Overview of minimum direct gap and electron affinity in single layers

The values of minimum direct gap and electron affinity shown here for 10 single layers come from RPBE calculations carried out in SIESTA.

```
crystal	minimum direct gap (eV)	electron affinity (eV)
BN	4.5	1.29
SnS	1.4	3.17
SnSe	1.3	3.20
BAs	0.9	3.97
PtSe2	1.5	4.22
CdF2	4.0	4.64
Bi2Sb4Te3Se6	1.0	4.86
Bi2As4Te3Se6	0.8	4.88
Zr2Se3S	0.7	4.99
Sn2Se3S	0.9	5.17
```

Of all the entries, Sn2Se3S comes out with the largest electron affinity (5.17 eV) and BN with the smallest electron affinity (1.29 eV). There is a general tendency here: where the minimum direct gap is larger, the electron affinity is usually smaller. One exception is CdF2 against SnSe: CdF2 has the larger minimum direct gap (4.0 eV against 1.3 eV), yet its electron affinity is larger, at 4.64 eV compared with 3.20 eV. Averaged over the 6 entries that contain selenium, the electron affinity comes to 4.55 eV, against 3.27 eV for the remaining crystals.